We calculated the density and volume per atom of 10 crystals of space group P4/mmm that contain selenium with WC as implemented in SIESTA, and the values are collected in the table. The mean atomic mass column was determined from the composition alone and did not depend on the calculations.

```
crystal    density (g/cm³)  volume per atom (Å³)  mean atomic mass (u)
Pb2TeSe               8.17                 31.55                155.24
Pb4Te2SeS             8.05                 30.82                149.38
SnPbTeSe              7.23                 30.56                133.12
Cd2TeSe               7.17                 24.97                107.85
Sn2SeS                5.63                 25.71                 87.11
Zn2TeSe               6.65                 21.05                 84.33
K2TaNbSe6             5.25                 26.14                 82.59
MgSnSe2               5.13                 24.36                 75.24
Na4SeS                2.26                 24.85                 33.83
Li4SeS                2.29                 16.78                 23.13
```

The volume per atom ranged from 16.78 Å³ for Li4SeS to 31.55 Å³ for Pb2TeSe. The volume per atom tended to be larger where the mean atomic mass was higher, with some exceptions. An exception was Cd2TeSe, whose mean atomic mass of 107.85 u exceeded the 82.59 u of K2TaNbSe6, while its volume per atom of 24.97 Å³ was smaller than the 26.14 Å³ of K2TaNbSe6. Zn2TeSe and Na4SeS also ran counter to the tendency, in that Zn2TeSe had a higher mean atomic mass than Na4SeS (84.33 u and 33.83 u, respectively) but a volume per atom that was smaller (21.05 Å³ compared with 24.85 Å³). The 3 crystals that contain lead had a mean volume per atom of 30.98 Å³, compared with 23.41 Å³ for the remainder.